Calculated quantities: band gap, mean nearest-neighbour distance and surface energy. Set: 9 films with (0001) faces. Method: PBE+D3(BJ). Program: CP2K 2026.2.

| crystal | crystal structure | film | band gap (eV) | mean nearest-neighbour distance (Å) | surface energy (J/m²) |
|---|---|---|---|---|---|
| Si3N4(0001) | P6_3/m | 7.3 Å | 1.9 | 1.6813 | 3.1 |
| SiO2(0001) | P3_221 | 9.1 Å | 3.9 | 1.5965 | 2.4 |
| Ge3N4(0001) | P6_3/m | 6.2 Å | 1.0 | 1.7995 | 2.1 |
| AlGaO3(0001) | R-3 | 8.8 Å | 3.5 | 1.8700 | 1.4 |
| In2O3(0001) | R-3c | 9.7 Å | 1.3 | 2.1087 | 1.3 |
| GeO2(0001) | P3_121 | 7.7 Å | 2.7 | 1.7682 | 1.1 |
| SnO2(0001) | P3_121 | 10.4 Å | 1.5 | 1.9649 | 1.0 |
| Te(0001) | P3_121 | 13.9 Å | 0.0 | 2.9189 | 0.8 |
| BaSn3(0001) | P6_3/mmc | 10.8 Å | 0.0 | 3.1927 | 0.5 |

In general, where the mean nearest-neighbour distance is larger, the surface energy is lower. AlGaO3(0001) and GeO2(0001) deviate from this tendency. AlGaO3(0001) has the larger mean nearest-neighbour distance of the two (1.8700 Å against 1.7682 Å), yet its surface energy is higher than that of GeO2(0001) (1.4 J/m² against 1.1 J/m²). Of all entries, Si3N4(0001) has the highest surface energy, 3.1 J/m², and BaSn3(0001) the lowest, 0.5 J/m².